## A table of crystals that contain tellurium and their density and volume per atom

We calculated the density and volume per atom of 20 crystals that contain tellurium. The method was PBE, and the program was VASP. The results fill the table below. One column needs no calculation. The mean atomic mass comes straight from the formula.

```
crystal   structure  density (g/cm³)  volume per atom (Å³)  mean atomic mass (u)
Bi2Te2O         R3m            8.293                 27.60                137.83
CdTe3         Fm-3m            7.229                 28.44                123.80
ZrSnTe4       F-43m            6.905                 28.87                120.06
GeSb2Te4       R-3m            6.122                 32.03                118.08
MoTe2        I4/mcm            8.589                 22.63                117.05
In6Te        P6/mmm            5.675                 34.13                116.65
Sn2Te3Se       R-3m            6.612                 29.26                116.53
ScSbTe4      P4/mmm            5.899                 31.77                112.85
Zr2NbTe4       C2/m            7.063                 26.39                112.25
ScSbTe3      P6/mmm            4.583                 39.82                109.90
Mo2Te         F-43m            8.769                 20.17                106.50
Cd4Te3O        P4mm            6.351                 27.73                106.05
Nb2Te        P4/mmm            7.994                 21.70                104.47
In2Te2O      P6/mmm            5.996                 27.74                100.17
Mn2Te3S      P6/mmm            5.183                 28.02                 87.46
TiAs3Te        Pmmm            5.838                 22.77                 80.05
ScGa3Te      P6/mmm            4.188                 30.27                 76.34
Mg5Te3        Pm-3m            3.804                 27.52                 63.04
TeO2       P4_12_12            5.630                 15.69                 53.20
Be3TeSe2     Cmc2_1            4.532                 19.09                 52.10
```

- The density and the mean atomic mass tend to rise together. Where the density is higher, the mean atomic mass is usually higher too.
- Not every crystal fits. Mo2Te has a higher density than GeSb2Te4, 8.769 g/cm³ against 6.122 g/cm³. Yet its mean atomic mass is lower, 106.50 u against 118.08 u.
- The volume per atom of GeSb2Te4 is 32.03 Å³. For Mo2Te it is 20.17 Å³. This is why GeSb2Te4 ends up less dense than Mo2Te, even though its atoms weigh more.
- Nb2Te and In6Te also go against the trend. Nb2Te has the higher density, 7.994 g/cm³ against 5.675 g/cm³. Yet its mean atomic mass is lower, at 104.47 u against 116.65 u.
- The atoms of In6Te are heavier than those of Nb2Te. Yet In6Te is the less dense of the two. The reason is space. Each atom of In6Te takes up 34.13 Å³, against 21.70 Å³ in Nb2Te.
- Group the crystals by whether they contain scandium. The 3 that do have a mean density of 4.890 g/cm³. The others have 6.505 g/cm³.
- In6Te and TeO2 nearly match in density (5.675 g/cm³ and 5.630 g/cm³). Their mean atomic mass values, 116.65 u and 53.20 u, are far apart.